### Overview of density, density of states near the Fermi level and volume per atom in crystals that contain gallium

This table lists the density, density of states near the Fermi level and volume per atom of 16 crystals that contain gallium, as calculated with PBE in VASP. The mean atomic mass is not a calculated result but follows from the formula.

<table>
<tr><th>crystal</th><th>structure</th><th>density (g/cm³)</th><th>DOS within 0.2 eV of the Fermi level (states/eV per atom)</th><th>volume per atom (Å³)</th><th>mean atomic mass (u)</th></tr>
<tr><td>AlGaAsN</td><td>Pmc2_1</td><td>4.69</td><td>0.0</td><td>16.4</td><td>46</td></tr>
<tr><td>Al2GaBSb4</td><td>P3m1</td><td>4.75</td><td>0.0</td><td>27.2</td><td>78</td></tr>
<tr><td>Ga2In2Sb3As</td><td>R3m</td><td>5.33</td><td>0.1</td><td>31.5</td><td>101</td></tr>
<tr><td>Ga3AsN2</td><td>I-4m2</td><td>5.70</td><td>0.1</td><td>15.2</td><td>52</td></tr>
<tr><td>GaSbAsN</td><td>P3m1</td><td>5.65</td><td>0.3</td><td>20.6</td><td>70</td></tr>
<tr><td>LiGa2Ag</td><td>Heusler</td><td>6.29</td><td>0.3</td><td>16.8</td><td>64</td></tr>
<tr><td>Ga2PCl</td><td>R-3m</td><td>4.13</td><td>0.3</td><td>20.7</td><td>51</td></tr>
<tr><td>GaSn</td><td>Aem2</td><td>5.87</td><td>0.4</td><td>26.6</td><td>94</td></tr>
<tr><td>GaNi</td><td>CsCl type</td><td>8.57</td><td>0.4</td><td>12.4</td><td>64</td></tr>
<tr><td>GaFe3</td><td>Cu3Au type</td><td>8.06</td><td>0.5</td><td>12.2</td><td>59</td></tr>
<tr><td>Ga2CoAg</td><td>Amm2</td><td>7.44</td><td>0.5</td><td>17.1</td><td>77</td></tr>
<tr><td>GaIn</td><td>I-4m2</td><td>6.30</td><td>0.5</td><td>24.3</td><td>92</td></tr>
<tr><td>Zn4GaNi5</td><td>P4/m</td><td>8.52</td><td>0.5</td><td>12.2</td><td>62</td></tr>
<tr><td>ZrGa2</td><td>Fddd</td><td>6.81</td><td>0.8</td><td>18.8</td><td>77</td></tr>
<tr><td>MnGa</td><td>P2_13</td><td>7.31</td><td>0.9</td><td>14.2</td><td>62</td></tr>
<tr><td>LiLa2ZnGa2</td><td>P-6m2</td><td>5.61</td><td>1.2</td><td>24.1</td><td>82</td></tr>
</table>

With 8.57 g/cm³, GaNi has the highest density listed, while Ga2PCl has the lowest at 4.13 g/cm³. Crystals with a higher density mostly have a smaller volume per atom. GaIn and AlGaAsN go against this tendency. The density of GaIn is higher (6.30 g/cm³ against 4.69 g/cm³), but its volume per atom is larger (24.3 Å³ against 16.4 Å³). The higher density of GaIn compared with AlGaAsN, despite its larger volume per atom, follows from its heavier atoms: the mean atomic mass is 92 u for GaIn and 46 u for AlGaAsN. Density being mean atomic mass over volume per atom, the heavier atoms outweigh the extra room. For Ga3AsN2, density is 5.70 g/cm³ and volume per atom is 15.2 Å³. For LiLa2ZnGa2, density is nearly the same at 5.61 g/cm³, while volume per atom is clearly different at 24.1 Å³. Density averages 5.24 g/cm³ among the 3 crystals that contain antimony and 6.56 g/cm³ among the others.